## Maximum shift of a host atom, maximum atomic spin moment and defect formation energy across point defects in crystals that contain hydrogen

The maximum shift of a host atom, maximum atomic spin moment and defect formation energy shown below for 12 point defects in crystals that contain hydrogen were calculated with PBE, with every run done in VASP.

| crystal | crystal structure | defect | max. shift of a host atom (Å) | max. spin moment of an atom (μB) | defect formation energy (eV) |
|---|---|---|---|---|---|
| CaH2O2 | – | Ca vacancy, sheet, cell of 34 atoms | 1.113 | 0.24 | 9.96 |
| LiH2N | I-4 | Li vacancy (4-fold site), cell of 31 atoms | 0.483 | 0.16 | 3.55 |
| KH3F4 | R-3c | K vacancy, cell of 31 atoms | 0.442 | 0.08 | 7.62 |
| LiMgH3 | R3c | Mg vacancy, cell of 69 atoms | 0.399 | 0.11 | 6.06 |
| MgH2SeO5 | C2/c | Mg-on-Se antisite, cell of 36 atoms | 0.330 | 0.75 | 4.14 |
| NiH2SO5 | C2/c | Ni interstitial, cell of 37 atoms | 0.223 | 1.50 | 3.16 |
| LaGdH6 | R-3m | Gd vacancy, cell of 31 atoms | 0.207 | 6.77 | 6.36 |
| CaH2 | Pnma | H interstitial, cell of 25 atoms | 0.137 | 0.07 | 2.58 |
| ZrV2H2O6 | – | H vacancy, sheet, cell of 32 atoms | 0.098 | 0.86 | 0.44 |
| Sr2FeH6 | Fm-3m | H vacancy, cell of 35 atoms | 0.058 | 0.50 | 1.49 |
| MgH2 | Pbcn | H vacancy, cell of 23 atoms | 0.051 | 0.04 | 1.30 |
| Sr2H3I | P-3m1 | I vacancy, cell of 23 atoms | 0.018 | 0.02 | 3.50 |

The highest defect formation energy in the table, 9.96 eV, is found for the Ca vacancy in CaH2O2. At the other end, the H vacancy in ZrV2H2O6 has the lowest defect formation energy, 0.44 eV. Sorting the table by defect formation energy shows the maximum shift of a host atom mostly increasing along with it. Compare the Gd vacancy in LaGdH6 and the Li vacancy in LiH2N. The defect formation energy of the Gd vacancy in LaGdH6 (6.36 eV) is higher than that of the Li vacancy in LiH2N (3.55 eV), but the maximum shift of a host atom of the Gd vacancy in LaGdH6 (0.207 Å) is smaller than that of the Li vacancy in LiH2N (0.483 Å). Likewise, the I vacancy in Sr2H3I has a higher defect formation energy than the H vacancy in ZrV2H2O6 (3.50 eV and 0.44 eV), and yet the maximum shift of a host atom is smaller for the I vacancy in Sr2H3I, with 0.018 Å as opposed to 0.098 Å for the H vacancy in ZrV2H2O6. Each defect is neutral, and its energy is for atoms exchanged with the pure elements.